Calculations with PET-MAD-S 1.6 in UPET have given us the transverse speed of sound, estimated Vickers hardness and bulk modulus of 11 crystals of space group P3m1, which are set out in the table below. We list the mean atomic mass only for reference, since it follows from the chemical formula and not from the calculations.

```
crystal     transverse speed of sound (km/s)  estimated Vickers hardness (GPa)  bulk modulus (GPa)  mean atomic mass (u)
Si5Ge2C3                               4.474                              11.7               132.5                  32.2
Al2AsP                                 3.794                               6.6                74.4                  40.0
Al2InP3                                3.478                               6.0                74.2                  43.6
Si3Ge2SnC2                             3.574                               8.8               106.6                  46.5
Al4SbAs2P                              3.212                               5.6                65.8                  51.3
Al2SbAs                                2.844                               4.9                58.4                  62.7
Ga4SbAs2P                              2.780                               6.0                62.7                  72.7
AlInAs2                                2.583                               4.8                62.3                  72.9
Ga2BSb3                                2.587                               5.7                60.5                  85.9
In4SbAs2P                              2.147                               3.8                54.5                  95.2
Ga3InSb4                               2.211                               4.1                46.2                 101.4
```

Of all the entries, Si5Ge2C3 shows the highest estimated Vickers hardness, namely 11.7 GPa, and In4SbAs2P the lowest, namely 3.8 GPa. There is a general tendency for the estimated Vickers hardness to be higher where the bulk modulus is higher, even if not every crystal follows it.

This tendency does not hold everywhere. Al4SbAs2P has a higher bulk modulus than Ga4SbAs2P (65.8 GPa against 62.7 GPa), yet its estimated Vickers hardness of 5.6 GPa is lower than the 6.0 GPa of Ga4SbAs2P. The values Al4SbAs2P 5.6 GPa, Ga4SbAs2P 6.0 GPa, In4SbAs2P 3.8 GPa, where one element is replaced by the next one down its group, show no steady trend in the estimated Vickers hardness. For the rest of the table the mean estimated Vickers hardness is 7.6 GPa, whereas for the 6 crystals that contain antimony it is 5.0 GPa.